For 15 crystals of three elements, the longitudinal speed of sound, elastic constant C44, transverse speed of sound and Poisson's ratio were computed with WC in Quantum ESPRESSO 7.5. The table shows them.

| crystal | longitudinal speed of sound (km/s) | C44 (GPa) | transverse speed of sound (km/s) | Poisson's ratio |
|---|---|---|---|---|
| Hg3PbTe4 (P-43m) | 2.401 | 3.05 | 0.71 | 0.45 |
| KCdF3 (cubic perovskite) | 4.723 | 13.36 | 2.32 | 0.34 |
| TaFeSb (half-Heusler) | 5.234 | 80.35 | 2.86 | 0.29 |
| LaRh3B (Pm-3m) | 5.285 | 56.36 | 2.67 | 0.33 |
| KZnF3 (cubic perovskite) | 5.635 | 32.63 | 3.00 | 0.30 |
| VFeSb (half-Heusler) | 5.696 | 46.53 | 2.79 | 0.34 |
| Sc3PbC (Pm-3m) | 5.784 | 75.89 | 3.58 | 0.19 |
| NbFeSb (half-Heusler) | 5.829 | 69.97 | 3.13 | 0.30 |
| ZrFe2Sn (Heusler) | 6.027 | 105.04 | 3.41 | 0.26 |
| RbAlO2 (Fd-3m) | 6.375 | 73.26 | 3.33 | 0.31 |
| KMgF3 (cubic perovskite) | 6.503 | 44.70 | 3.84 | 0.23 |
| SrSnO3 (cubic perovskite) | 6.689 | 82.34 | 3.86 | 0.25 |
| Sc3SnC (Pm-3m) | 6.781 | 79.69 | 4.22 | 0.18 |
| SrZrO3 (cubic perovskite) | 7.369 | 74.00 | 4.20 | 0.26 |
| SrTiO3 (cubic perovskite) | 8.152 | 113.64 | 4.77 | 0.24 |

Of the crystals in the table, SrTiO3 has the highest elastic constant C44, 113.64 GPa, and Hg3PbTe4 the lowest elastic constant C44, 3.05 GPa. Crystals with a higher transverse speed of sound mostly have a higher elastic constant C44 as well, though not without exceptions. Not every pair follows the tendency. KMgF3 has a higher transverse speed of sound than TaFeSb (3.84 km/s against 2.86 km/s), yet its elastic constant C44 of 44.70 GPa is lower than the 80.35 GPa of TaFeSb. For the 3 crystals that contain fluorine, the elastic constant C44 averages 30.23 GPa. The remaining crystals average 71.68 GPa.